Mean nearest-neighbour distance, density and elastic constant C33 for a set of crystals that contain indium

For 14 crystals that contain indium, the mean nearest-neighbour distance, density and elastic constant C33 given here were calculated with PBE, using the unnamed code.

```json
[
  {"crystal": "Al3InO6", "structure": "R3", "mean nearest-neighbour distance (Å)": 1.911, "density (g/cm³)": 5.0, "C33 (GPa)": 341.2},
  {"crystal": "GaInCu2O4", "structure": "P-6m2", "mean nearest-neighbour distance (Å)": 1.923, "density (g/cm³)": 6.1, "C33 (GPa)": 368.9},
  {"crystal": "AlGaIn2O6", "structure": "P-6m2", "mean nearest-neighbour distance (Å)": 1.984, "density (g/cm³)": 6.0, "C33 (GPa)": 274.6},
  {"crystal": "YGaIn2O6", "structure": "P-6m2", "mean nearest-neighbour distance (Å)": 2.103, "density (g/cm³)": 5.9, "C33 (GPa)": 209.3},
  {"crystal": "InAgO2", "structure": "R-3m", "mean nearest-neighbour distance (Å)": 2.127, "density (g/cm³)": 6.9, "C33 (GPa)": 277.4},
  {"crystal": "In2CS", "structure": "R3m", "mean nearest-neighbour distance (Å)": 2.298, "density (g/cm³)": 5.3, "C33 (GPa)": 108.2},
  {"crystal": "GaInAsP", "structure": "R3m", "mean nearest-neighbour distance (Å)": 2.461, "density (g/cm³)": 4.8, "C33 (GPa)": 121.9},
  {"crystal": "InCuSe2", "structure": "I-42d", "mean nearest-neighbour distance (Å)": 2.498, "density (g/cm³)": 5.5, "C33 (GPa)": 71.3},
  {"crystal": "Ga2InSbAs2", "structure": "P3m1", "mean nearest-neighbour distance (Å)": 2.571, "density (g/cm³)": 5.2, "C33 (GPa)": 102.6},
  {"crystal": "InP", "structure": "wurtzite", "mean nearest-neighbour distance (Å)": 2.578, "density (g/cm³)": 4.6, "C33 (GPa)": 119.2},
  {"crystal": "AlGaIn2Se6", "structure": "R3", "mean nearest-neighbour distance (Å)": 2.611, "density (g/cm³)": 5.5, "C33 (GPa)": 97.8},
  {"crystal": "In2AsP", "structure": "P-4m2", "mean nearest-neighbour distance (Å)": 2.615, "density (g/cm³)": 5.0, "C33 (GPa)": 77.8},
  {"crystal": "In2SbP", "structure": "R-3m", "mean nearest-neighbour distance (Å)": 2.856, "density (g/cm³)": 6.3, "C33 (GPa)": 85.2},
  {"crystal": "La4InGe4Sn", "structure": "P4/m", "mean nearest-neighbour distance (Å)": 2.903, "density (g/cm³)": 6.7, "C33 (GPa)": 110.2}
]
```

In general, the elastic constant C33 tends to be lower where the mean nearest-neighbour distance is larger, though not in every case. La4InGe4Sn goes against this trend. Its mean nearest-neighbour distance is larger than that of InCuSe2, 2.903 Å against 2.498 Å. Yet its elastic constant C33 is higher, 110.2 GPa against 71.3 GPa. GaInCu2O4 shows the highest elastic constant C33 in the table (368.9 GPa), while the lowest belongs to InCuSe2 (71.3 GPa).